### Calculated distance to the site's neighbours, maximum gap near the Fermi level and change in volume per atom of point defects in crystals that contain nitrogen

All entries in the table come from PBEsol calculations in Quantum ESPRESSO 7.5 and give the distance to the site's neighbours, maximum gap near the Fermi level and change in volume per atom of 10 point defects in crystals that contain nitrogen.

```
crystal    crystal structure                                            defect  mean distance to neighbours (Å)  max. gap near the Fermi level (eV)  change in volume (%)
Y3Sc3InN7                R3m                        Ga-doped, cell of 42 atoms                             2.29                               0.443                  -0.5
Ca3BiN                 Pm-3m                                          14.3% Sn                             3.39                               0.243                  -0.2
La2Y2N3F3                 Pm                                            25% Sr                             2.60                               1.198                   0.0
Li5NCl2                 R-3m                         O-doped, cell of 32 atoms                             2.10                               2.204                   0.2
AlGa2N3                 P3m1                                           8.33% O                             2.00                               1.825                   1.2
ScInN2                  R-3m  25% Zr, +1.2% biaxial strain in the (0001) plane                             2.26                               1.749                   1.3
Al2GaB2N5                 Cm                                            25% Mg                             2.00                               2.885                   1.6
LiH2N                    I-4                                           12.5% C                             1.12                               1.353                   2.1
Y2Sc2InN5               R-3m                                          6.67% Se                             2.56                               0.575                   4.3
Ge2SiN4                I-42d                                            25% In                             2.04                               1.556                   7.0
```

The distance to the site's neighbours is largest for Ca3BiN with 14.3% Sn, at 3.39 Å, and smallest for LiH2N with 12.5% C, at 1.12 Å. The distance to the site's neighbours is usually smaller where the maximum gap near the Fermi level is larger. O-doped Li5NCl2 runs against this trend: its maximum gap near the Fermi level is larger than that of LiH2N with 12.5% C (2.204 eV against 1.353 eV), yet its distance to the site's neighbours is larger (2.10 Å against 1.12 Å).